## Mean nearest-neighbour distance and surface energy for a set of films with (110) faces that contain nickel

I calculated mean nearest-neighbour distance and surface energy for 17 films with (110) faces that contain nickel with MACE-MPA-0, using MACE. The results are collected in the table below.

```
crystal          crystal structure    film  mean nearest-neighbour distance (Å)  surface energy (J/m²)
Al4Ni(110)                    I4/m   8.6 Å                                 2.47                  0.541
NiPdSiGe(110)                 Pmm2   4.7 Å                                 2.39                  0.655
Ni3Sn4(110)                   C2/m  11.4 Å                                 2.59                  1.002
NiRu2Si2Ge(110)             P4/mmm   4.2 Å                                 2.45                  1.209
NiPdPt2(110)                  Pmmm   8.9 Å                                 2.66                  1.563
Al2NiRh(110)                P4/mmm   8.3 Å                                 2.50                  1.623
ZnFeNi2(110)                  Pmmm   8.1 Å                                 2.46                  1.626
Al2CoNi(110)                P4/mmm   6.1 Å                                 2.43                  1.780
NiPd(110)                   P4/mmm   5.6 Å                                 2.57                  1.796
NiPtRu2(110)                  Pmmm   6.5 Å                                 2.54                  1.922
CoNiRu2(110)                  Pmmm   4.2 Å                                 2.49                  1.938
Al2NiRu(110)                P4/mmm  10.5 Å                                 2.52                  1.955
CoNiCu(110)                   I4mm   3.5 Å                                 2.39                  1.982
Fe2CoNi(110)                P4/mmm   8.2 Å                                 2.42                  2.172
CoNiPtRu(110)                 P4mm   5.6 Å                                 2.54                  2.313
NiRu3(110)                  Cmc2_1   4.5 Å                                 2.48                  2.709
Ni(110)                        fcc   7.3 Å                                 2.38                  3.202
```

I find the highest surface energy for Ni(110) (3.202 J/m²) and the lowest for Al4Ni(110) (0.541 J/m²). Within this set, the mean nearest-neighbour distance does not follow the surface energy in any recognizable manner.